Electron affinity and band gap of sheets that contain magnesium

Here you will find 7 sheets that contain magnesium, each with its electron affinity and band gap. None of these values are measured. They come from PBE0@PBE calculations run in GPAW 26.7.0. The crystal structures were relaxed beforehand with a different method, PBE+D3(BJ).

| crystal | form | electron affinity (eV) | band gap (eV) |
|---|---|---|---|
| MgCl2 | 4 layers | 1.6 | 7.8 |
| MgZnCl4 | single layer | 2.5 | 6.9 |
| MgCdCl4 | single layer | 2.8 | 6.5 |
| Mg2H2O3 | 3 layers | 0.5 | 5.0 |
| Mg2SnBr6 | 2 layers | 2.9 | 4.2 |
| MgPb3I8 | single layer | 3.0 | 4.1 |
| MgCdI4 | 2 layers | 3.3 | 4.0 |

Across the table, a larger band gap tends to go with a smaller electron affinity. Compare MgZnCl4 with Mg2H2O3. Although MgZnCl4 has the larger band gap (6.9 eV, against 5.0 eV), its electron affinity of 2.5 eV is larger than the 0.5 eV of Mg2H2O3. The largest band gap here is that of MgCl2, 7.8 eV, and the smallest is that of MgCdI4, 4.0 eV. If you separate the 3 crystals that contain chlorine from the others, their mean band gap is 7.1 eV, against 4.3 eV for the remainder.